The following table gives the formation energy, mean nearest-neighbour distance and net spin moment per atom of 6 crystals of space group Cm, as calculated with PBE in the unnamed code.

| crystal | formation energy (eV/atom) | mean nearest-neighbour distance (Å) | net moment per atom (μB) |
|---|---|---|---|
| TiV3O8 | −2.5221 | 1.823 | 0.250 |
| Al3In2CuO8 | −2.0898 | 1.902 | 0.007 |
| ZnCoO2 | −1.0149 | 1.974 | 0.000 |
| ZnCdCo2O4 | −0.8669 | 2.002 | 0.756 |
| Nb3Co3Ni5 | −0.1972 | 2.555 | 0.035 |
| NiCu2Ru | 0.1890 | 2.530 | 0.144 |

- A tendency was apparent for the mean nearest-neighbour distance to be larger in crystals whose formation energy was higher.
- An exception to this tendency was NiCu2Ru: its formation energy was higher than that of Nb3Co3Ni5 (0.1890 eV/atom against −0.1972 eV/atom), yet its mean nearest-neighbour distance was smaller (2.530 Å against 2.555 Å).
- Of the crystals in the table, Nb3Co3Ni5 had the largest mean nearest-neighbour distance, at 2.555 Å, and TiV3O8 the smallest, at 1.823 Å.